Poisson's ratio and density for crystals of space group Pm-3m that contain oxygen

The data set covers 12 crystals of space group Pm-3m that contain oxygen. For each crystal it gives Poisson's ratio and density, calculated with PET-OMAD-S using UPET.

| crystal | Poisson's ratio | density (g/cm³) |
|---|---|---|
| MgZn3O4 | 0.287 | 6.130 |
| CaMg3O4 | 0.199 | 3.453 |
| Mg3CdO4 | 0.257 | 4.873 |
| Na8Se3O | 0.285 | 2.653 |
| SrCd3O4 | 0.303 | 7.315 |
| CaZn3O4 | 0.280 | 5.829 |
| Ca4SeO3 | 0.210 | 3.491 |
| Mg3ZnO4 | 0.231 | 4.434 |
| BaSr3O4 | 0.252 | 5.363 |
| NbO | 0.287 | 7.358 |
| Ca4S3O | 0.221 | 2.764 |
| Sc3AlO | 0.218 | 3.617 |

Where the Poisson's ratio is higher, the density is usually higher too. Na8Se3O and Mg3ZnO4 are one exception to this. The Poisson's ratio of Na8Se3O is higher (0.285 against 0.231). Its density is lower (2.653 g/cm³ against 4.434 g/cm³).

The 4 crystals that contain calcium have a mean Poisson's ratio of 0.228. The others have a mean of 0.265. The Poisson's ratio ranges from 0.199 for CaMg3O4 to 0.303 for SrCd3O4.